Every value in the table below is a calculated one: the unnamed code was used with PBE to obtain the mean nearest-neighbour distance, Debye temperature, Poisson's ratio and density of 8 crystals that contain mercury.

```
crystal	structure	mean nearest-neighbour distance (Å)	elastic Debye temperature (K)	Poisson's ratio	density (g/cm³)
HgReO3	cubic perovskite	2.137	352.62	0.353	11.75
MnHgO3	cubic perovskite	2.058	376.03	0.354	9.17
ZnHg2Te3	C2	2.707	124.34	0.225	7.38
ZnHg2Te2S	Cm	2.554	166.38	0.323	6.79
ZnHg2TeS2	Imm2	2.493	182.53	0.332	6.63
Zn3Hg3Te2Se3S	P31m	2.557	181.25	0.326	6.48
Li2MgHg	P4/mmm	2.985	219.85	0.271	5.22
Ga2HgS4	P-42m	2.360	250.20	0.280	4.70
```

At one end of the range is MnHgO3, whose Poisson's ratio is highest in the table at 0.354, and at the other end is ZnHg2Te3, whose Poisson's ratio is lowest, at 0.225. The Poisson's ratio runs against the mean nearest-neighbour distance here. In most pairs of crystals, the one with the larger mean nearest-neighbour distance has the lower Poisson's ratio. Not every pair follows this pattern. Compare Zn3Hg3Te2Se3S and Ga2HgS4: Zn3Hg3Te2Se3S has the larger mean nearest-neighbour distance, 2.557 Å to 2.360 Å, and still its Poisson's ratio, 0.326, is higher than the 0.280 of Ga2HgS4.